## Calculated density, maximum atomic spin moment and degree of spin polarisation near the Fermi level for crystals of space group Pmmm that contain nickel

The table below lists the density, maximum atomic spin moment and degree of spin polarisation near the Fermi level of 10 crystals of space group Pmmm that contain nickel, all calculated with PBE in SIESTA 5.4.2.

| crystal | density (g/cm³) | max. spin moment of an atom (μB) | degree of spin polarisation (%) |
|---|---|---|---|
| FeNiPdRh | 10.097 | 3.21 | 24 |
| CoNiPdPt | 12.987 | 2.00 | 73 |
| LiFeNiPt | 10.501 | 3.12 | 64 |
| MnCoNiPd | 9.107 | 3.38 | 46 |
| MnFeNi2 | 7.959 | 3.32 | 55 |
| Fe2Ni4PdPt | 10.841 | 3.04 | 61 |
| NiPtRhRu | 13.848 | 0.47 | 10 |
| CoNiCuPt | 12.438 | 1.91 | 73 |
| NbCoNiIr | 12.639 | 0.53 | 46 |
| TaCoNiIr | 15.390 | 0.51 | 45 |

Moving to entries with a higher density, one usually finds that the maximum atomic spin moment is smaller. An exception is CoNiPdPt: its density (12.987 g/cm³) is higher than that of CoNiCuPt (12.438 g/cm³), yet its maximum atomic spin moment, 2.00 μB, is larger than that of CoNiCuPt (1.91 μB). Of all entries, MnFeNi2 has the lowest density at 7.959 g/cm³, whereas TaCoNiIr reaches 15.390 g/cm³, the highest density listed. Despite nearly equal density (12.438 g/cm³ for CoNiCuPt, 12.639 g/cm³ for NbCoNiIr), these two crystals differ clearly in maximum atomic spin moment (1.91 μB and 0.53 μB). A mean density of 9.849 g/cm³ is found for the 4 entries that contain iron, while the remaining entries give 12.735 g/cm³.